### A computational survey of net spin moment per atom, formation energy, degree of spin polarisation near the Fermi level and mean nearest-neighbour distance in crystals of space group I4/mmm

Calculated values of the net spin moment per atom, formation energy, degree of spin polarisation near the Fermi level and mean nearest-neighbour distance are presented for 7 crystals of space group I4/mmm. The calculations were carried out with VASP 6.6.1 at the PBEsol level.

```
crystal   net moment per atom (μB)  formation energy (eV/atom)  degree of spin polarisation (%)  mean nearest-neighbour distance (Å)
TiAg3                          0.1                       0.064                               14                                 2.82
Fe2PdPt                        1.6                      -0.126                               45                                 2.65
Ce2CuS4                        0.2                      -1.424                               94                                 2.49
Ni2Cu2Ru                       0.2                       0.178                               45                                 2.47
YMn2Si2                        0.7                      -0.679                                7                                 2.46
Nd2PdO4                        0.8                      -2.611                               96                                 2.17
Ba2CuWO6                       0.1                      -2.355                               19                                 2.13
```

TiAg3 shows the largest mean nearest-neighbour distance of the set (2.82 Å). At the other end lies Ba2CuWO6, with 2.13 Å. A higher formation energy is, for the most part, accompanied by a larger mean nearest-neighbour distance. Ni2Cu2Ru and Fe2PdPt run counter to this tendency. The formation energy of Ni2Cu2Ru (0.178 eV/atom) exceeds that of Fe2PdPt (-0.126 eV/atom), whereas the mean nearest-neighbour distance of Ni2Cu2Ru (2.47 Å) is smaller than that of Fe2PdPt (2.65 Å).